### Table: change in volume per atom, density of states near the Fermi level and distance to the site's neighbours of point defects in crystals that contain silver

Below are 14 point defects in crystals that contain silver. For each one, the table gives change in volume per atom, density of states near the Fermi level and distance to the site's neighbours. The values come from PBEsol calculations in VASP.

| crystal | crystal structure | defect | change in volume (%) | DOS within 0.4 eV of the Fermi level (states/eV per atom) | mean distance to neighbours (Å) |
|---|---|---|---|---|---|
| Ag2F | CdI2 type | Cd-doped, cell of 27 atoms | 1.10 | 0.14 | 2.3110 |
| Cu5AgSn2 | Pmm2 | 12.5% Cd | -0.52 | 0.27 | 2.7871 |
| AgAu2Pd | P2/m | 25% Mg | -0.53 | 0.27 | 2.8358 |
| AlCuAg | Imm2 | 11.1% Cd | 1.65 | 0.24 | 2.8569 |
| AgAu3 | Cu3Au type | Mg-doped, cell of 32 atoms | -0.03 | 0.30 | 2.8660 |
| InCu2Ag3 | P-6m2 | Au-doped, cell of 24 atoms | 0.02 | 0.28 | 2.8826 |
| TiAg | P4/nmm | 12.5% Hf | 1.95 | 0.56 | 2.8886 |
| NiAg2Sn | P4/nmm | 6.25% Cd | 0.68 | 0.43 | 2.9032 |
| Al3Ag | Cmmm | In-doped, cell of 32 atoms | 1.51 | 0.34 | 2.9219 |
| LaAgSb2 | P4/nmm | 12.5% Bi | 0.54 | 0.35 | 2.9275 |
| Cd3Ag3Sn2 | Pmm2 | 12.5% Ga | -1.95 | 0.32 | 3.0030 |
| Ag3Sb | Pmm2 | Cd-doped, cell of 32 atoms | 0.76 | 0.27 | 3.0266 |
| Ag2AuSn | P3m1 | 5.56% Cd | 0.70 | 0.35 | 3.0402 |
| Zr2Ag | I4/mmm | 11.1% In | 0.67 | 0.84 | 3.0619 |

Zr2Ag with 11.1% In has the highest density of states near the Fermi level, at 0.84 states/eV per atom. Cd-doped Ag2F has the lowest, at 0.14 states/eV per atom. As a rule, a higher density of states near the Fermi level comes with a larger distance to the site's neighbours. The rule is not strict. TiAg with 12.5% Hf and Cd-doped Ag3Sb are one exception. The density of states near the Fermi level of TiAg with 12.5% Hf is higher (0.56 states/eV per atom against 0.27 states/eV per atom). But its distance to the site's neighbours is smaller (2.8886 Å against 3.0266 Å).